For 12 crystals of four elements, the density of states near the Fermi level and maximum atomic spin moment were determined by calculation. The method was LDA (VWN) and the code was FLEUR. The calculations employ structures relaxed in advance with PBEsol.

```json
[
  {"crystal": "Cs2TiInH6", "structure": "Fm-3m", "DOS within 0.2 eV of the Fermi level (states/eV per atom)": 0.6, "max. spin moment of an atom (μB)": 0.75},
  {"crystal": "TaCoAgRu", "structure": "Pmmm", "DOS within 0.2 eV of the Fermi level (states/eV per atom)": 0.7, "max. spin moment of an atom (μB)": 0.66},
  {"crystal": "CoCuAgSn", "structure": "F-43m", "DOS within 0.2 eV of the Fermi level (states/eV per atom)": 0.7, "max. spin moment of an atom (μB)": 0.00},
  {"crystal": "TiFe2BiO6", "structure": "R3", "DOS within 0.2 eV of the Fermi level (states/eV per atom)": 0.8, "max. spin moment of an atom (μB)": 3.41},
  {"crystal": "Sr2FeWSe6", "structure": "Fm-3m", "DOS within 0.2 eV of the Fermi level (states/eV per atom)": 0.8, "max. spin moment of an atom (μB)": 2.87},
  {"crystal": "Co3Pd2RuSi3", "structure": "Amm2", "DOS within 0.2 eV of the Fermi level (states/eV per atom)": 1.0, "max. spin moment of an atom (μB)": 0.00},
  {"crystal": "Fe4Co2NiPd", "structure": "P4mm", "DOS within 0.2 eV of the Fermi level (states/eV per atom)": 1.0, "max. spin moment of an atom (μB)": 2.76},
  {"crystal": "MnFe2Ni2Pt3", "structure": "Cmmm", "DOS within 0.2 eV of the Fermi level (states/eV per atom)": 1.0, "max. spin moment of an atom (μB)": 2.99},
  {"crystal": "FeCo2Ni4Pt", "structure": "P-4m2", "DOS within 0.2 eV of the Fermi level (states/eV per atom)": 1.1, "max. spin moment of an atom (μB)": 2.64},
  {"crystal": "FeCo2Ni4Pd", "structure": "P-4m2", "DOS within 0.2 eV of the Fermi level (states/eV per atom)": 1.1, "max. spin moment of an atom (μB)": 2.61},
  {"crystal": "MnFeNiPt", "structure": "Cmmm", "DOS within 0.2 eV of the Fermi level (states/eV per atom)": 1.6, "max. spin moment of an atom (μB)": 2.61},
  {"crystal": "MnFeCoNi", "structure": "Pmmm", "DOS within 0.2 eV of the Fermi level (states/eV per atom)": 2.1, "max. spin moment of an atom (μB)": 0.00}
]
```

Within this set, the density of states near the Fermi level shows no evident dependence on the maximum atomic spin moment. Among the 8 crystals that contain iron, the mean maximum atomic spin moment is 2.49 μB. The remaining crystals have a mean of 0.35 μB.